## Computed distance to the site's neighbours and change in volume per atom for a set of point defects in crystals that contain germanium

Each of the 9 point defects in crystals that contain germanium in this table has its distance to the site's neighbours and change in volume per atom from a PET-OMat-S+D3(BJ) calculation run in UPET.

| crystal | crystal structure | defect | mean distance to neighbours (Å) | change in volume (%) |
|---|---|---|---|---|
| CsGeI3 | R3m | 16.7% S | 2.34 | -8.3 |
| SiGeO4 | Cm | 16.7% B | 1.48 | -4.2 |
| GeSn4Se5S5 | P3m1 | 25% Bi | 2.83 | 0.7 |
| Si3GeO8 | Immm | Ga-doped, cell of 48 atoms | 1.93 | 0.9 |
| In2GeTe | I-42d | Sn-doped, cell of 32 atoms | 2.77 | 1.3 |
| Ba2Ge | Pnma | Sn-doped, cell of 24 atoms | 3.63 | 1.5 |
| SiGeN2O | P2_1 | 16.7% F | 1.91 | 1.8 |
| ZnGeN2 | R3m | Au-doped, cell of 28 atoms | 2.19 | 2.0 |
| Si3Ge4Pb | Pm | 16.7% Bi | 2.78 | 4.8 |

No clear link between distance to the site's neighbours and change in volume per atom emerges from these rows. Across the table, changes in volume per atom run from -8.3 % for CsGeI3 with 16.7% S to 4.8 % for Si3Ge4Pb with 16.7% Bi.